# Crystals that contain aluminium: Grüneisen parameter, band gap and Debye temperature

Calculations with r2SCAN in VASP supplied the Grüneisen parameter, band gap and Debye temperature for the 19 crystals that contain aluminium listed here.

\begin{tabular}{lrrrr}
\hline
crystal & structure & Grüneisen parameter at 300 K & band gap (eV) & elastic Debye temperature (K) \\
\hline
Al3AsP2 & Imm2 & 0.574 & 1.80 & 500.70 \\
Al3Pt5 & Cmmm & 2.671 & 0.00 & 319.68 \\
Ti3AlN4 & Pm-3m & 1.958 & 0.00 & 987.00 \\
AlNi & C2/m & 1.697 & 0.00 & 540.38 \\
VAl & Cmmm & 1.489 & 0.00 & 566.40 \\
ZrAl2B6 & R-3m & 1.950 & 0.00 & 867.34 \\
Al3Ni5 & Cmmm & 1.758 & 0.00 & 526.52 \\
Al4SbAs2P & P-42m & 0.577 & 0.95 & 397.03 \\
AlMo & Cmmm & 1.742 & 0.00 & 490.09 \\
Al2O3 & C2/m & 0.898 & 5.57 & 887.32 \\
NbAlO4 & P2/c & 0.967 & 3.68 & 672.50 \\
Zr2AlB6 & R-3m & 1.592 & 0.00 & 934.94 \\
TiAl & P4/mmm & 1.343 & 0.00 & 588.91 \\
AlInO3 & R3c & 1.008 & 3.10 & 641.81 \\
NbAl & Cmmm & 1.513 & 0.00 & 458.55 \\
TiAl3N4 & Pm-3m & 1.795 & 0.00 & 1113.99 \\
AlGaRu2 & Heusler & 2.013 & 0.00 & 487.29 \\
AlNi & Pmmn & 1.731 & 0.00 & 513.99 \\
Al2Ru & Fddd & 1.647 & 0.17 & 593.51 \\
\hline
\end{tabular}

Broadly speaking, Grüneisen parameter and band gap move in opposite directions in this table. One departure from the rule concerns Al2Ru and TiAl. Although Al2Ru has the larger Grüneisen parameter (1.647, compared with 1.343), its band gap of 0.17 eV is larger than the 0.00 eV of TiAl. The comparison of Al2O3 with Al3AsP2 yields a further exception. Here Al2O3 shows the larger Grüneisen parameter, 0.898 against 0.574 for Al3AsP2, and still its band gap is larger, namely 5.57 eV rather than 1.80 eV. Of all the entries, Al3Pt5 shows the largest Grüneisen parameter and Al3AsP2 the smallest: 2.671 against 0.574.